Listed here are the estimated Vickers hardness and volume per atom of 14 crystals of space group C2. All values were obtained from PET-OMat-S calculations run in UPET.

| crystal | estimated Vickers hardness (GPa) | volume per atom (Å³) |
|---|---|---|
| Si3Ge3N8 | 19.2 | 10.67 |
| Si3Ge2SnN8 | 15.8 | 11.28 |
| Ge3Sn3N8 | 10.0 | 13.49 |
| Si5Ge7 | 7.2 | 20.16 |
| Si11Sn | 8.3 | 21.45 |
| Al2Ga2SbAsP2 | 6.0 | 23.59 |
| Al6Sb2AsP3 | 5.5 | 24.14 |
| Al3Ga3In2As8 | 5.1 | 25.10 |
| Al6Sb2As3P | 5.3 | 25.14 |
| Ga3In2As5 | 4.7 | 26.01 |
| Al2GaIn4B3Sb10 | 4.1 | 28.39 |
| In4SbAsP2 | 3.7 | 29.60 |
| AlGaIn2BSb5 | 3.8 | 29.76 |
| Al2Ga3In4BSb10 | 3.6 | 31.10 |

- Of all entries, Si3Ge3N8 has the highest estimated Vickers hardness, at 19.2 GPa, while Al2Ga3In4BSb10 has the lowest estimated Vickers hardness, at 3.6 GPa.
- Where a crystal has a higher estimated Vickers hardness than another, its volume per atom is in most cases smaller.
- An exception is found for Si11Sn and Si5Ge7: Si11Sn has the higher estimated Vickers hardness of the two (8.3 GPa against 7.2 GPa), yet its volume per atom is larger (21.45 Å³ against 20.16 Å³).